Computed formation energy and lattice parameter a for crystals of space group F-43m

The formation energy and lattice parameter a of 14 crystals of space group F-43m were computed at the r2SCAN+rVV10 level with VASP 6.6.1. The table below gives the results.

| crystal | formation energy (eV/atom) | a (Å) |
|---|---|---|
| TiCu4Pt | −0.3049 | 6.708 |
| ZrNi4Cu | −0.3477 | 6.647 |
| LiLuRhSb | −0.9054 | 6.521 |
| LiYRhSb | −0.9294 | 6.607 |
| ZrInNi4 | −0.3982 | 6.845 |
| LiYbRhSb | −0.7919 | 6.575 |
| HfInIrRu | −0.7317 | 6.418 |
| HfAlIrRu | −1.0707 | 6.233 |
| Na2LiPb | −0.2201 | 7.353 |
| ZrNi4Sn | −0.3840 | 6.850 |
| TiCu4Ru | −0.0400 | 6.676 |
| Na2CdPb | −0.2185 | 7.336 |
| TiCu4Ir | −0.1945 | 6.673 |
| ZrZnNi4 | −0.4088 | 6.694 |

The formation energy was highest for TiCu4Ru, with −0.0400 eV/atom, and lowest for HfAlIrRu, with −1.0707 eV/atom. A higher formation energy tended to go with a larger lattice parameter a. An exception appeared between TiCu4Ir and ZrNi4Sn. The formation energy was −0.1945 eV/atom for TiCu4Ir and −0.3840 eV/atom for ZrNi4Sn, but the lattice parameter a was 6.673 Å and 6.850 Å, so the lattice parameter a of TiCu4Ir was smaller. ZrNi4Cu and ZrZnNi4 formed a further exception. ZrNi4Cu had the higher formation energy (−0.3477 eV/atom against −0.4088 eV/atom), yet its lattice parameter a was smaller (6.647 Å against 6.694 Å). For the 3 entries that contain rhodium, the mean formation energy came to −0.8756 eV/atom. For the others it came to −0.3926 eV/atom.